The table lists maximum zone-centre phonon frequency without LO shift and density for 8 crystals that contain titanium, calculated with PBEsol in the unnamed code.

| crystal | structure | max. phonon at Γ, no LO shift (cm⁻¹) | density (g/cm³) |
|---|---|---|---|
| TiNiGe2 | Pmn2_1 | 319.15 | 7.306 |
| KScTi2O6 | P4/mmm | 838.52 | 4.105 |
| Sr2Ti2Sb2OF2 | I4/mmm | 503.00 | 5.486 |
| Ti2AlAg | I4/mmm | 324.86 | 5.974 |
| Ti2Ni3S2 | R-3m | 392.24 | 6.119 |
| Ti4W5 | P-3m1 | 251.49 | 13.133 |
| TiGeO3 | P4mm | 823.79 | 4.523 |
| Ti2W2SiGe | P4mm | 384.73 | 10.003 |

Density ranges from 4.105 g/cm³ for KScTi2O6 to 13.133 g/cm³ for Ti4W5. Density and maximum zone-centre phonon frequency without LO shift tend to move in opposite directions in this table. Ti2Ni3S2 and Ti2AlAg deviate from this tendency. Ti2Ni3S2 has the higher density of the two (6.119 g/cm³ against 5.974 g/cm³), yet its maximum zone-centre phonon frequency without LO shift is higher than that of Ti2AlAg (392.24 cm⁻¹ against 324.86 cm⁻¹). The 3 crystals that contain oxygen have a mean density of 4.705 g/cm³. The others have a mean of 8.507 g/cm³.